### Computed volume per atom and density of crystals of three elements

r2SCAN calculations in VASP 6.6.1 supplied the volume per atom and density of the 13 crystals of three elements in the following table. Mean atomic masses were obtained from the formulae rather than computed.

| crystal | structure | volume per atom (Å³) | mean atomic mass (u) | density (g/cm³) |
|---|---|---|---|---|
| K4TeSe | P4/mmm | 41.62 | 60 | 2.4 |
| Si3GeO8 | P-4 | 15.10 | 24 | 2.6 |
| Na6ZnSn2 | C2/m | 27.80 | 49 | 2.9 |
| CaCuP | P-62m | 17.45 | 45 | 4.3 |
| Ti2SiC | P6_3/mmc | 12.89 | 34 | 4.4 |
| YScO3 | P2_1/m | 12.87 | 36 | 4.7 |
| Ti2Si3Ge | P2/c | 14.44 | 42 | 4.8 |
| Zr5TaC4 | P3m1 | 15.43 | 69 | 7.4 |
| In5Ag2Sn | P4mm | 23.62 | 114 | 8.0 |
| HfNbO4 | P2_1 | 11.13 | 56 | 8.3 |
| HfNbO4 | P-4m2 | 10.88 | 56 | 8.5 |
| Ta2VB6 | R-3m | 8.77 | 53 | 10.1 |
| Ta3NbC3 | R3m | 12.43 | 96 | 12.8 |

The largest volume per atom belongs to K4TeSe (41.62 Å³) and the smallest to Ta2VB6 (8.77 Å³). Sorting the table by density shows the volume per atom decreasing for the most part. An exception is In5Ag2Sn: its density is higher than that of Ti2SiC (8.0 g/cm³ against 4.4 g/cm³), yet its volume per atom is larger (23.62 Å³ against 12.89 Å³). Density is mean atomic mass over volume per atom, so the heavier atoms of In5Ag2Sn (114 u against 34 u for Ti2SiC) account for its higher density, even though its volume per atom is larger.